We calculated the maximum atomic spin moments of 11 crystals of space group Cmmm with LDA (VWN), using FLEUR, and collected the results in the table below. The geometries come from an earlier relaxation with PBEsol. The mean atomic mass column is derived from the formula alone and is not part of the computed results.

| crystal | mean atomic mass (u) | max. spin moment of an atom (μB) |
|---|---|---|
| TiPt2 | 146.01 | 0.00 |
| Fe7NiPt8 | 125.64 | 2.86 |
| MnNi2Pd2Pt3 | 121.30 | 3.27 |
| MnFe2Ni2Pt3 | 108.66 | 2.99 |
| Fe2PdPt | 103.30 | 2.84 |
| Ni3Pt | 92.79 | 0.76 |
| MnFeNiPt | 91.14 | 2.61 |
| Li2EuAg3 | 81.58 | 6.76 |
| MnFe7 | 55.73 | 2.13 |
| VSnS4 | 49.65 | 0.94 |
| NbMnO4 | 35.31 | 3.32 |

For the maximum atomic spin moment, the range runs from 0.00 μB for TiPt2 up to 6.76 μB for Li2EuAg3. In this table there is no clear relation between the maximum atomic spin moment and the mean atomic mass. For MnNi2Pd2Pt3 the maximum atomic spin moment is 3.27 μB and for NbMnO4 it is 3.32 μB, which is nearly the same. The mean atomic masses differ clearly, though, at 121.30 u and 35.31 u.